The table below lists the density of states near the Fermi level and mean nearest-neighbour distance of 10 crystals of space group C2/m, calculated at the r2SCAN level with VASP.

| crystal | DOS within 0.2 eV of the Fermi level (states/eV per atom) | mean nearest-neighbour distance (Å) |
|---|---|---|
| ZrTi3N4 | 0.409 | 2.112 |
| TiTaAl6 | 0.300 | 2.698 |
| Hf3P4 | 0.157 | 2.573 |
| Cu4Ag | 0.287 | 2.517 |
| Zr3Ti2N5 | 0.384 | 2.175 |
| W2MoSi4Ge2 | 0.085 | 2.595 |
| Zr3MoC4 | 0.347 | 2.269 |
| Ti2VCrC4 | 0.457 | 2.088 |
| TiVN2 | 0.325 | 2.026 |
| HfMoN2 | 0.204 | 2.189 |

At the top of the range for density of states near the Fermi level is Ti2VCrC4, with 0.457 states/eV per atom. At the bottom is W2MoSi4Ge2, with 0.085 states/eV per atom. The data suggest that the density of states near the Fermi level is generally lower for crystals with a larger mean nearest-neighbour distance. ZrTi3N4 and TiVN2 are an exception: the mean nearest-neighbour distance of ZrTi3N4 is larger (2.112 Å against 2.026 Å), but its density of states near the Fermi level of 0.409 states/eV per atom is higher than that of TiVN2 (0.325 states/eV per atom). A similar mean nearest-neighbour distance does not guarantee a similar density of states near the Fermi level. Zr3Ti2N5 (2.175 Å) and HfMoN2 (2.189 Å) have densities of states near the Fermi level of 0.384 states/eV per atom and 0.204 states/eV per atom respectively. The 5 crystals that contain titanium have a mean density of states near the Fermi level of 0.375 states/eV per atom, against 0.216 states/eV per atom for the remainder.